Band gap, mean nearest-neighbour distance and ionisation energy of films with (100) faces

The table lists the band gap, mean nearest-neighbour distance and ionisation energy of 12 films with (100) faces, calculated with r2SCAN in VASP.

```
crystal	crystal structure	film	band gap (eV)	mean nearest-neighbour distance (Å)	ionisation energy (eV)
Ca4Bi2O(100)	I4/mmm	9.4 Å	0.4	2.70	3.09
Ga2Te5(100)	I4/m	11.8 Å	1.2	2.67	5.64
SrBrF(100)	P4/nmm	4.2 Å	5.5	2.65	7.38
GaTlSe2(100)	I4/mcm	11.9 Å	1.0	2.63	6.01
GaIn4As5(100)	I-4	19.0 Å	1.0	2.58	4.78
Cd5Se4S(100)	Immm	3.9 Å	1.9	2.57	5.78
MgCd2S3(100)	Pmn2_1	6.1 Å	2.6	2.44	6.26
InCd2CuS4(100)	I-42m	11.3 Å	1.0	2.39	5.07
In3As2N(100)	I-4m2	4.1 Å	0.5	2.34	4.82
Sr4MgZnN4(100)	Cmmm	8.1 Å	0.5	2.16	3.21
SrCaTi2O6(100)	I-42m	10.8 Å	3.0	1.98	6.52
AlGaInN3(100)	P2_1	9.8 Å	1.7	1.91	5.54
```

In most cases, the ionisation energy is higher where the band gap is larger. Comparing AlGaInN3(100) with GaTlSe2(100) gives a counterexample. The band gap of AlGaInN3(100) (1.7 eV) exceeds that of GaTlSe2(100) (1.0 eV), while the ionisation energy of AlGaInN3(100) (5.54 eV) is lower than that of GaTlSe2(100) (6.01 eV).

The ionisation energy ranges from 3.09 eV for Ca4Bi2O(100) to 7.38 eV for SrBrF(100). A mean ionisation energy of 4.52 eV is found for the 3 crystals that contain nitrogen, against 5.61 eV for the rest.